Lead vacancies in crystals that contain oxygen: gap between filled and empty levels, outward shift of the neighbours and maximum shift of a host atom

For 7 lead vacancies in crystals that contain oxygen, the gap between filled and empty levels, outward shift of the neighbours and maximum shift of a host atom were calculated with PBE using VASP, and the results are collected in the table below.

| crystal | crystal structure | defect | gap between filled and empty levels (eV) | mean outward shift of neighbours (Å) | max. shift of a host atom (Å) |
|---|---|---|---|---|---|
| Ca2PbO4 | Pbam | Pb vacancy, cell of 27 atoms | 0.000 | 0.27 | 0.3 |
| ZrTi2Pb3O9 | Pmm2 | Pb vacancy (site 1 of 2), cell of 29 atoms | 0.927 | 0.13 | 0.7 |
| PbTiO3 | P4mm | Pb vacancy, +0.5% biaxial strain in the (001) plane, cell of 29 atoms | 0.000 | 0.10 | 0.2 |
| TiPbSO2 | P4mm | Pb vacancy, cell of 29 atoms | 0.000 | 0.16 | 0.2 |
| Ti2SnPb3O9 | Pm | Pb vacancy (site 3 of 3), cell of 29 atoms | 0.538 | 0.22 | 0.6 |
| HfTiPb2O6 | P4mm | Pb vacancy, cell of 29 atoms | 0.452 | 0.22 | 0.6 |
| ZrTiPb2O6 | P4mm | Pb vacancy, cell of 29 atoms | 0.563 | 0.30 | 0.7 |

The maximum shift of a host atom and the gap between filled and empty levels tend to increase together: crystals with a larger maximum shift of a host atom mostly show a larger gap between filled and empty levels.